The following table collects formation energy, volume per atom and lattice parameter c for 6 crystals of space group Cmc2_1 that contain silicon. These are calculated values, obtained with SevenNet-0 using SevenNet 0.13.0. The column with the mean atomic mass is not calculated. Its values follow from the formula of each crystal.

| crystal | mean atomic mass (u) | formation energy (eV/atom) | volume per atom (Å³) | c (Å) |
|---|---|---|---|---|
| Li2SiO3 | 15.0 | −2.56 | 10.2 | 4.73 |
| Si2N2O | 20.0 | −1.69 | 12.2 | 4.90 |
| TiSiO4 | 23.3 | −2.96 | 20.9 | 5.62 |
| Si2P2O | 26.8 | −0.76 | 19.1 | 6.07 |
| Si2P2S | 30.0 | −0.31 | 20.1 | 6.08 |
| NiPt3Si4 | 94.5 | −0.64 | 14.7 | 5.49 |

Crystals with a larger volume per atom tend to have a larger lattice parameter c as well. We should not read too much into this tendency. For TiSiO4 the volume per atom is 20.9 Å³ and for Si2P2O it is 19.1 Å³, so TiSiO4 has the larger volume per atom. Its lattice parameter c, however, is smaller, at 5.62 Å against 6.07 Å.